Calculated values of degree of spin polarisation near the Fermi level, net spin moment per atom and density of states near the Fermi level for 17 crystals that contain oxygen are collected in the table. The calculations used PBEsol in GPAW 26.7.0.

| crystal | structure | degree of spin polarisation (%) | net moment per atom (μB) | DOS within 0.2 eV of the Fermi level (states/eV per atom) |
|---|---|---|---|---|
| HfFeNO | R3m | 100.0 | 0.750 | 0.5 |
| GaFe2BiO6 | R3 | 99.3 | 0.600 | 0.5 |
| Sr2HfRuO6 | C2/m | 93.0 | 0.200 | 0.3 |
| NbVO4 | I-4m2 | 89.8 | 0.305 | 0.6 |
| Na2CoNiO4 | P-3m1 | 78.4 | 0.127 | 0.4 |
| Ba2VSbO6 | P4/mmm | 76.9 | 0.149 | 0.3 |
| NiPtO2 | R-3m | 64.2 | 0.258 | 0.5 |
| CrCdO2 | P2_1/m | 60.6 | 0.868 | 0.4 |
| BaCoSeO | Cmcm | 59.6 | 0.725 | 0.6 |
| Ti2MnFeO6 | R3 | 57.4 | 0.895 | 0.6 |
| La2VCuO6 | P4/mmm | 53.3 | 0.080 | 0.4 |
| Ba2CoHgO4 | P4/mmm | 51.4 | 0.223 | 0.4 |
| Fe2SeO | R-3m | 41.9 | 1.555 | 0.9 |
| Fe2GeO | Cmmm | 37.4 | 1.239 | 0.7 |
| Sr2VFeO6 | P4/mmm | 32.7 | 0.301 | 0.3 |
| SrCaRu2O6 | Imm2 | 18.5 | 0.350 | 0.6 |
| AlRuBi2O6 | P4/mmm | 4.8 | 0.079 | 0.4 |

As a rule, a higher density of states near the Fermi level goes with a larger net spin moment per atom in this table. Compare NbVO4 with CrCdO2: NbVO4 has the higher density of states near the Fermi level, 0.6 states/eV per atom against 0.4 states/eV per atom, and still its net spin moment per atom (0.305 μB) is smaller than that of CrCdO2 (0.868 μB). The 6 crystals that contain iron have a mean net spin moment per atom of 0.890 μB, the others one of 0.306 μB.

These calculations say nothing about whether each crystal can be made, and a few exist only on paper.